Calculated formation energy and volume per atom of crystals of space group P-6m2

Here we look at 12 crystals of space group P-6m2. Their formation energy and volume per atom, given in the table, come from calculations with PET-OMAD-S carried out in UPET.

```
crystal    formation energy (eV/atom)  volume per atom (Å³)
CuSn4As3                       0.1394                 22.77
Y2TlP3                        -0.8001                 22.71
Pd2SnBi                       -0.4217                 20.87
ScTi7                          0.0400                 17.35
ScAl2P3                       -0.7149                 16.75
GaAg2Si2B                      0.5765                 16.10
GaAu2Si2B                      0.6008                 16.09
NbIr6Mo                       -0.4870                 14.39
GaCu2Si2B                      0.6155                 13.56
InBN2                          0.9216                 11.48
TaNb2N3                       -1.3543                 10.66
MgBC                          -0.0182                  8.55
```

The formation energy is highest for InBN2, at 0.9216 eV/atom, and lowest for TaNb2N3, at -1.3543 eV/atom. In this set of crystals, knowing the formation energy tells us little about the volume per atom.